The table lists the densities of states near the Fermi level of 16 crystals of space group P-6m2, calculated with TPSS in VASP 6.6.1. Before these calculations, the structures had been relaxed with PBE+D3(BJ). The mean atomic mass was not a result of the calculations. It followed directly from the formula.

| crystal | DOS within 0.2 eV of the Fermi level (states/eV per atom) | mean atomic mass (u) |
|---|---|---|
| LuNbSe4 | 1.06 | 97 |
| ScNbSe4 | 1.02 | 76 |
| MoBiBr | 1.02 | 128 |
| MoAsBr | 0.89 | 84 |
| WPBr | 0.84 | 98 |
| TiTeS | 0.75 | 69 |
| WMoP2I2 | 0.69 | 99 |
| WPI | 0.57 | 114 |
| PtSeS | 0.57 | 102 |
| NbVSe4 | 0.56 | 77 |
| PtTeS | 0.55 | 118 |
| ZrTeSe | 0.42 | 99 |
| TaWSe4 | 0.42 | 113 |
| TaWS4 | 0.38 | 82 |
| ReWTe2S2 | 0.38 | 115 |
| VWSe2S2 | 0.20 | 76 |

The calculated density of states near the Fermi level was highest for LuNbSe4 (1.06 states/eV per atom) and lowest for VWSe2S2 (0.20 states/eV per atom). Comparing density of states near the Fermi level with mean atomic mass for these crystals gave no clear tendency in either direction.

A similar density of states near the Fermi level did not mean a similar mean atomic mass: NbVSe4 and PtTeS had 0.56 states/eV per atom and 0.55 states/eV per atom, yet 77 u and 118 u. The mean density of states near the Fermi level was 0.92 states/eV per atom for the 3 crystals that contain bromine, and 0.58 states/eV per atom for the rest.